The values of defect formation energy and density of states near the Fermi level shown here for 11 point defects in crystals that contain silicon were obtained from calculations with LDA, run in Quantum ESPRESSO.

```
crystal   crystal structure                                                      defect  defect formation energy (eV)  DOS within 0.4 eV of the Fermi level (states/eV per atom)
Ta2Si                I4/mcm                                Si vacancy, cell of 23 atoms                           3.6                                                       0.67
TiNiSi2              P4/mmm                         Si-on-Ti antisite, cell of 32 atoms                           3.4                                                       0.50
Mo3Si                 Pm-3n                                Si vacancy, cell of 31 atoms                           3.8                                                       0.47
NiSi2              fluorite                         Si-on-Ni antisite, cell of 24 atoms                           1.8                                                       0.28
CoNi3Si8               Pmmm                  Ni vacancy (site 2 of 2), cell of 23 atoms                           2.7                                                       0.26
PdPtSi2              Pmn2_1                            O interstitial, cell of 33 atoms                          -1.1                                                       0.25
Co3PdSi8               Cmmm                            N interstitial, cell of 25 atoms                           0.9                                                       0.24
ZnSiAsP                 R3m                                Zn vacancy, cell of 27 atoms                           2.3                                                       0.19
NiPtSi2                P4mm  Si vacancy (next to 2 Ni, 4 Pt and 4 Si), cell of 31 atoms                           0.7                                                       0.19
WMoSi3Ge               P4mm                         Si-on-Ge antisite, cell of 24 atoms                          -0.6                                                       0.15
SiGe2Sn                 R3m           Ge-on-Si antisite (site 1 of 2), cell of 32 atoms                          -0.1                                                       0.09
```

- Among these crystals, the Si vacancy in Ta2Si has the highest density of states near the Fermi level, 0.67 states/eV per atom, and the Ge-on-Si antisite in SiGe2Sn has the lowest, 0.09 states/eV per atom.
- As a rule, though not without exceptions, the density of states near the Fermi level is higher for crystals whose defect formation energy is higher.
- The comparison of the Zn vacancy in ZnSiAsP with the O interstitial in PdPtSi2 runs against the tendency: the defect formation energy of the Zn vacancy in ZnSiAsP is higher (2.3 eV against -1.1 eV), whereas its density of states near the Fermi level is lower (0.19 states/eV per atom against 0.25 states/eV per atom).